Calculated values of band gap, electron affinity and ionisation energy for films that contain magnesium

For 8 films that contain magnesium, the band gap, electron affinity and ionisation energy were calculated with PBE+D3, using VASP 6.6.1. The results are collected in the following table. The crystal structures had been relaxed beforehand with PBE.

| crystal | crystal structure | film | band gap (eV) | electron affinity (eV) | ionisation energy (eV) |
|---|---|---|---|---|---|
| Mg2SnO4(100) | Pbam | 5.2 Å | 2.00 | 4.602 | 6.598 |
| MgCdSe2(11-20) | P3m1 | 4.3 Å | 2.59 | 3.585 | 6.176 |
| Mg2ZnCdO4(010) | Amm2 | 16.0 Å | 0.97 | 4.630 | 5.599 |
| MgCdTe2(11-20) | R3m | 13.9 Å | 1.67 | 3.877 | 5.547 |
| MgZnO2(11-20) | R3m | 9.8 Å | 1.84 | 3.682 | 5.526 |
| MgSiO3(0001) | R-3 | 9.2 Å | 4.00 | 1.103 | 5.100 |
| MgGeN2(11-20) | P3m1 | 6.5 Å | 0.99 | 4.083 | 5.074 |
| CaMgS2(10-10) | R-3m | 4.5 Å | 2.26 | 2.814 | 5.072 |

Among the crystals of the table, MgSiO3(0001) had the largest band gap, at 4.00 eV, and Mg2ZnCdO4(010) the smallest, at 0.97 eV. The band gap and the electron affinity largely ran against each other: a larger band gap usually came with a smaller electron affinity. One exception was Mg2SnO4(100): its band gap was larger than that of MgCdTe2(11-20) (2.00 eV against 1.67 eV), yet its electron affinity, 4.602 eV, was larger than the 3.877 eV of MgCdTe2(11-20).